The calculations covered 12 films that contain indium. They were done in the unnamed plane-wave code with r2SCAN+D3(BJ). The table records the ionisation energy, electron affinity, minimum direct gap and mean nearest-neighbour distance for each.

| crystal | crystal structure | film | ionisation energy (eV) | electron affinity (eV) | minimum direct gap (eV) | mean nearest-neighbour distance (Å) |
|---|---|---|---|---|---|---|
| GaInS3(11-20) | R3c | 9.5 Å | 6.8 | 5.280 | 1.5 | 2.3144 |
| InBiO3(11-20) | R3c | 11.7 Å | 6.2 | 3.458 | 2.7 | 2.1211 |
| Al2InAsN2(11-20) | P3m1 | 3.5 Å | 5.7 | 3.603 | 2.3 | 1.9340 |
| ScInCdO4(11-20) | R3m | 8.5 Å | 5.6 | 3.625 | 2.1 | 2.0796 |
| In6SbAs2P3(10-10) | P31m | 6.5 Å | 5.4 | 4.197 | 1.6 | 2.5654 |
| GaIn2AsP2(010) | Cc | 12.3 Å | 5.4 | 4.014 | 1.5 | 2.4258 |
| AlGaInAs3(010) | Imm2 | 6.2 Å | 5.2 | 4.703 | 1.1 | 2.4828 |
| InCuSe2(110) | I-42d | 10.2 Å | 5.1 | 4.312 | 0.8 | 2.4206 |
| ScAl2InN4(11-20) | P3m1 | 8.3 Å | 4.9 | 3.149 | 1.7 | 1.9279 |
| AlInBiAs(11-20) | R3m | 20.1 Å | 4.7 | 4.229 | 0.5 | 2.5610 |
| ScInCu2O4(11-20) | P-3m1 | 8.1 Å | 4.3 | 3.560 | 0.8 | 1.8805 |
| ScInN2(11-20) | R-3m | 8.2 Å | 4.0 | 3.704 | 0.3 | 2.1721 |

The mean nearest-neighbour distance ranged from 1.8805 Å for ScInCu2O4(11-20) to 2.5654 Å for In6SbAs2P3(10-10). We saw a tendency in the table. Where the mean nearest-neighbour distance was larger, the electron affinity was mostly larger too. Compare In6SbAs2P3(10-10) with GaInS3(11-20). The mean nearest-neighbour distance of In6SbAs2P3(10-10) was 2.5654 Å, that of GaInS3(11-20) was 2.3144 Å. The electron affinity came to 4.197 eV and 5.280 eV. So the electron affinity of In6SbAs2P3(10-10) was smaller, against the tendency.